Below you'll find maximum shift of a host atom and gap between filled and empty levels of 11 point defects in crystals that contain zinc, as calculated with PBEsol in Quantum ESPRESSO.

| crystal | crystal structure | defect | max. shift of a host atom (Å) | gap between filled and empty levels (eV) |
|---|---|---|---|---|
| MgZn5O6 | Cm | Cu interstitial, cell of 37 atoms | 1.072 | 0.00 |
| ZnF2 | P4_2/mnm | F interstitial, cell of 25 atoms | 0.928 | 0.48 |
| Zn3CdSeS3 | P3m1 | Se vacancy, cell of 31 atoms | 0.551 | 1.47 |
| ScZnInO4 | R3m | In vacancy, cell of 27 atoms | 0.301 | 0.00 |
| MgZnSn2O6 | R3 | Sn vacancy (site 1 of 2), cell of 39 atoms | 0.277 | 0.00 |
| Zn2Al3GaO8 | R-3m | Al vacancy, cell of 27 atoms | 0.223 | 0.00 |
| Ba2ZnGe2O7 | P-42_1m | O vacancy (next to 1 Ge), cell of 23 atoms | 0.149 | 2.76 |
| LiZnPS4 | I-4 | Li interstitial, cell of 36 atoms | 0.114 | 0.00 |
| ZnO | rock salt | O vacancy, cell of 31 atoms | 0.071 | 1.33 |
| ZnAl2O4 | spinel | H interstitial, cell of 29 atoms | 0.037 | 0.46 |
| MgZn4CdO6 | Cm | Mg-on-Zn antisite (site 3 of 4), cell of 24 atoms | 0.012 | 0.77 |

For the Mg-on-Zn antisite in MgZn4CdO6 the maximum shift of a host atom is 0.012 Å, the smallest in the set, whereas the Cu interstitial in MgZn5O6 reaches 1.072 Å, the largest. In this table, maximum shift of a host atom and gap between filled and empty levels don't appear to be related in any clear way.